# Calculated band gaps of crystals of space group P6_3/mmc

Calculated values of band gaps for 7 crystals of space group P6_3/mmc follow. Method: r2SCAN. Program: GPAW 26.7.0. All calculations use structures relaxed earlier with PBEsol. The mean atomic mass is taken from the formula, not from any calculation.

| crystal | mean atomic mass (u) | band gap (eV) |
|---|---|---|
| Rh3W | 123 | 0.00 |
| ZrAs | 83 | 0.00 |
| Rb3As | 83 | 0.18 |
| Na2MgPb | 69 | 0.00 |
| K3As | 48 | 0.54 |
| Na3As | 36 | 0.68 |
| Si | 28 | 0.60 |

Crystals with a higher mean atomic mass mostly have a smaller band gap. The tendency fails for Rb3As compared with Na2MgPb: mean atomic mass 83 u against 69 u, yet band gap 0.18 eV against 0.00 eV, so its band gap is larger despite its higher mean atomic mass. The band gap falls at every step down the group: Na3As 0.68 eV, K3As 0.54 eV, Rb3As 0.18 eV.